This table covers 13 crystals that contain aluminium. It gives their band gaps, calculated with PBEsol. The program was GPAW 26.7.0. A relaxation with r2SCAN preceded these calculations. Mean atomic mass comes from the chemical formula alone, not from the calculations.

| crystal | structure | mean atomic mass (u) | band gap (eV) |
|---|---|---|---|
| InAlN2 | P3m1 | 42.5 | 0.7 |
| AlInAs2 | P3m1 | 72.9 | 0.5 |
| AlP | P4_2/mnm | 29.0 | 1.7 |
| LiAlAg2 | Heusler | 62.4 | 0.0 |
| AlInAs2 | R3m | 72.9 | 0.5 |
| Al2HgC2 | P-3m1 | 55.7 | 0.0 |
| LaTiAlPbO6 | F-43m | 51.7 | 2.5 |
| AlIn5As2P4 | P3m1 | 72.9 | 0.2 |
| BeAl2SiP4 | I-42m | 26.9 | 1.3 |
| Al2InBN4 | P3m1 | 29.5 | 1.2 |
| TiTaAl4 | Amm2 | 56.1 | 0.0 |
| Ta2Al3C4 | P6_3/mmc | 54.5 | 0.0 |
| Na2AlGaF8 | Amm2 | 24.6 | 5.6 |

There is a negative tendency. Where the band gap is larger, the mean atomic mass is mostly lower. Not every pair fits. For AlInAs2 (P3m1) the band gap is 0.5 eV and the mean atomic mass is 72.9 u. For Al2HgC2 they are 0.0 eV and 55.7 u. The mean atomic mass of AlInAs2 (P3m1) is higher, although its band gap is larger.